The table below gives density of states near the Fermi level and work function for 16 films that contain arsenic, all calculated with PBE using GPAW 26.7.0. Structure relaxation was done earlier with PBEsol, and I kept those structures here.

```
crystal,crystal structure,film,DOS within 0.2 eV of the Fermi level (states/eV per atom),work function (eV)
Sr4AuAsC2(001),–,"10 Å, As at the surface",0.938,2.705
LiCoAs(001),P4/nmm,18.2 Å,0.732,2.908
CsZr2As2(100),I4/mmm,9.1 Å,0.638,3.411
BaPd2As2(100),I4/mmm,8.9 Å,0.413,3.708
SrAu2As2(100),P4/nmm,4.5 Å,0.421,3.886
BiAs(100),–,"11 Å, As at the surface",0.131,4.046
BaRu2As2(101),I4/mmm,7.8 Å,0.929,4.160
Mn3FeAs2(100),–,"7 Å, Fe at the surface",0.812,4.255
NbAs2(110),I4/mmm,12.0 Å,0.501,4.258
AlIn2As3(001),–,"8 Å, In at the surface",0.407,4.264
NbSiAs(100),–,"10 Å, As at the surface",0.402,4.431
ZrCuSiAs(100),P4/nmm,7.3 Å,0.512,4.515
Fe2As(100),P4/nmm,8.9 Å,0.909,4.572
Zr3AsN2(10-10),–,"8 Å, As at the surface",0.475,4.817
Ru2AsP(100),Pmn2_1,6.4 Å,0.841,4.829
NiRhAs(100),P4/nmm,8.9 Å,0.531,4.846
```

- The highest density of states near the Fermi level in the table belongs to Sr4AuAsC2(001) (0.938 states/eV per atom), the lowest to BiAs(100) (0.131 states/eV per atom).
- I see no clear relation between work function and density of states near the Fermi level in this table.
- Zr3AsN2(10-10) and Ru2AsP(100) have nearly the same work function (4.817 eV and 4.829 eV), but clearly different densities of states near the Fermi level (0.475 states/eV per atom and 0.841 states/eV per atom).